Computed values of mean nearest-neighbour distance and density for crystals that contain tungsten

The table below lists the mean nearest-neighbour distance and density of 10 crystals that contain tungsten, as I calculated them with vdW-DF-cx in SIESTA 5.4.2. The mean atomic mass is listed for reference and follows from the formula alone.

| crystal | structure | mean nearest-neighbour distance (Å) | density (g/cm³) | mean atomic mass (u) |
|---|---|---|---|---|
| TiCu2W | P4mm | 2.5875 | 10.8 | 90 |
| WMoS6 | Amm2 | 2.2593 | 4.8 | 59 |
| TaRhWMo | F-43m | 2.7322 | 14.9 | 141 |
| PtWTe2Se2 | Pm | 2.5742 | 9.3 | 132 |
| NbWSi4 | Amm2 | 2.6253 | 7.5 | 65 |
| Ag3W | Fm-3m | 2.7781 | 12.8 | 127 |
| W3MoTe8 | Pm | 2.7683 | 9.1 | 139 |
| W3MoS8 | Pm | 2.4193 | 7.0 | 75 |
| Ta4WN4Cl4 | P3m1 | 2.2090 | 8.5 | 85 |
| Zr2W2Se5S3 | P3m1 | 2.5646 | 6.7 | 87 |

Of the crystals listed, TaRhWMo has the highest density (14.9 g/cm³) and WMoS6 the lowest density (4.8 g/cm³). I find that a higher density usually goes with a higher mean atomic mass here. I note TiCu2W and W3MoTe8 as one departure from the rule. The density of TiCu2W (10.8 g/cm³) is higher than that of W3MoTe8 (9.1 g/cm³), and still its mean atomic mass, 90 u, is lower than 139 u. The lower density of W3MoTe8 comes from the larger volume per atom: 25.47 Å³ for W3MoTe8 against 13.78 Å³ for TiCu2W. This more than makes up for the heavier atoms of W3MoTe8. NbWSi4 and Zr2W2Se5S3 also go against the tendency: NbWSi4 has the higher density (7.5 g/cm³ against 6.7 g/cm³), yet its mean atomic mass is lower than that of Zr2W2Se5S3 (65 u against 87 u). Because the atoms of Zr2W2Se5S3 occupy 21.52 Å³ each and those of NbWSi4 occupy 14.36 Å³, Zr2W2Se5S3 ends up less dense, even with the larger mean atomic mass. Separating out the 3 crystals that contain sulfur gives a mean density of 6.2 g/cm³ for them and 10.4 g/cm³ for the rest.